### Crystals of four elements compared by shear modulus, Debye temperature, elastic constant C44 and minimum direct gap

Calculations with PBE, run in Quantum ESPRESSO 7.5, supplied the shear modulus, Debye temperature, elastic constant C44 and minimum direct gap of the 6 crystals of four elements collected in the table below.

```
crystal    structure  shear modulus (GPa)  elastic Debye temperature (K)  C44 (GPa)  minimum direct gap (eV)
BaSrSO        P4/mmm                33.82                         309.67         27                    1.841
LaZnPO        P4/nmm                39.84                         332.50         29                    0.643
NaLiTa2O4      P-3m1               103.82                         510.41         62                    1.674
Na2TaNbO6      Fm-3m               107.72                         630.47         77                    1.946
Ba2NbAlO6     P4/mmm                99.93                         562.29        116                    0.863
YSc2InN4      I4/mmm               113.26                         630.14        123                    0.712
```

At one end of the range stands Na2TaNbO6, whose minimum direct gap of 1.946 eV is the largest here. At the other end is LaZnPO, with 0.643 eV. Knowing the elastic constant C44 of a crystal here says little about its minimum direct gap, as the two do not follow each other in any clear way.